Below are 10 films that contain arsenic. For each one the work function and density of states near the Fermi level were calculated with LDA, using SIESTA 5.4.2. Structure relaxation was done earlier, with PBEsol.

| crystal | crystal structure | film | work function (eV) | DOS within 0.2 eV of the Fermi level (states/eV per atom) |
|---|---|---|---|---|
| Nb2AsP(010) | Imm2 | 5.1 Å | 4.4 | 0.90 |
| BaCr2As2(101) | I4/mmm | 7.6 Å | 4.1 | 0.76 |
| Co2SbAs(010) | Cm | 11.0 Å | 5.0 | 0.76 |
| KMnFeAs2(110) | Cmme | 9.7 Å | 3.7 | 0.74 |
| NiRhAs(100) | P4/nmm | 7.1 Å | 4.8 | 0.61 |
| SrNiCuAs2(100) | I-4m2 | 6.2 Å | 3.6 | 0.53 |
| Nb2GeAsP2(100) | – | 8 Å, Ge at the surface | 4.1 | 0.51 |
| Al2SbAs(010) | Cm | 10.6 Å | 4.4 | 0.45 |
| Pt2SbAs3(001) | – | 11 Å, Sb at the surface | 4.4 | 0.45 |
| CuAsS(001) | Pnma | 5.4 Å | 4.8 | 0.26 |

The density of states near the Fermi level ranges from 0.26 states/eV per atom for CuAsS(001) to 0.90 states/eV per atom for Nb2AsP(010). In this table, knowing the density of states near the Fermi level does not tell us much about the work function.